# Calculated Fermi velocity and maximum atomic spin moment for crystals of two elements

All 11 crystals of two elements in the table were calculated in VASP with rSCAN, and the Fermi velocity and maximum atomic spin moment given are the resulting values. The geometries used here come from an earlier relaxation with PBEsol.

| crystal | structure | mean Fermi velocity (×10⁵ m/s) | max. spin moment of an atom (μB) |
|---|---|---|---|
| FeCo | Cmmm | 5.53 | 2.774 |
| CrSb | NiAs type | 5.46 | 3.148 |
| MnSe | NiAs type | 4.70 | 4.102 |
| CoRh | WC type | 4.57 | 2.083 |
| MnNi | CsCl type | 4.57 | 3.776 |
| CoCu3 | Pmm2 | 4.50 | 1.877 |
| CoPt | Pmma | 3.58 | 2.140 |
| CoSi | CsCl type | 3.25 | 0.889 |
| TaCo | WC type | 3.23 | 1.198 |
| CoRh | P3m1 | 3.21 | 2.017 |
| FeAs | NiAs type | 2.89 | 1.749 |

MnSe has the largest maximum atomic spin moment in the table, at 4.102 μB, while CoSi has the smallest maximum atomic spin moment, at 0.889 μB. Broadly speaking, crystals whose maximum atomic spin moment is larger mostly have a higher Fermi velocity too. Comparing MnSe and FeCo shows an exception. The maximum atomic spin moment is larger for MnSe (4.102 μB) than for FeCo (2.774 μB). The Fermi velocity, however, is lower for MnSe (4.70 ×10⁵ m/s) than for FeCo (5.53 ×10⁵ m/s). The same happens with CoRh (P3m1) and CoSi: CoRh (P3m1) has the larger maximum atomic spin moment (2.017 μB vs 0.889 μB), while its Fermi velocity (3.21 ×10⁵ m/s) is lower than that of CoSi (3.25 ×10⁵ m/s). Averaged over the 7 entries that contain cobalt, the maximum atomic spin moment comes to 1.854 μB, against 3.194 μB for the remaining crystals.